The table lists 11 films with (110) faces with their work function and surface energy. All values were calculated with PBEsol in SIESTA.

```
crystal        crystal structure    film  work function (eV)  surface energy (J/m²)
NbAs(110)                 I4_1md   8.5 Å                3.91                   2.15
Ti2CuAg(110)                P4mm   8.9 Å                4.05                   2.10
ZnNi(110)                 P4/mmm   7.5 Å                4.10                   2.48
HfCo(110)              CsCl type   6.6 Å                3.76                   2.06
TiVCN(110)                P4/mmm  10.4 Å                3.64                   1.69
Zr2HfN3(110)              I4/mmm   9.1 Å                2.03                   1.77
MgCu(110)                   P4mm   6.6 Å                3.53                   1.29
FeNi5(110)                  Pmmm   8.0 Å                5.04                   2.61
Zr2Cu(110)                  C2/m   6.0 Å                3.00                   2.03
AlCoAgPt(110)              F-43m   6.4 Å                4.79                   1.70
CaLiMg2(110)              P4/mmm   5.1 Å                2.08                   0.67
```

The work function and the surface energy tend to rise together. Where the work function is larger, the surface energy is mostly higher too. MgCu(110) is an exception. Its work function is larger than that of Zr2HfN3(110) (3.53 eV against 2.03 eV). Yet its surface energy, 1.29 J/m², is lower than that of Zr2HfN3(110), 1.77 J/m². The surface energy reaches its maximum for FeNi5(110) and its minimum for CaLiMg2(110). The two values are 2.61 J/m² and 0.67 J/m².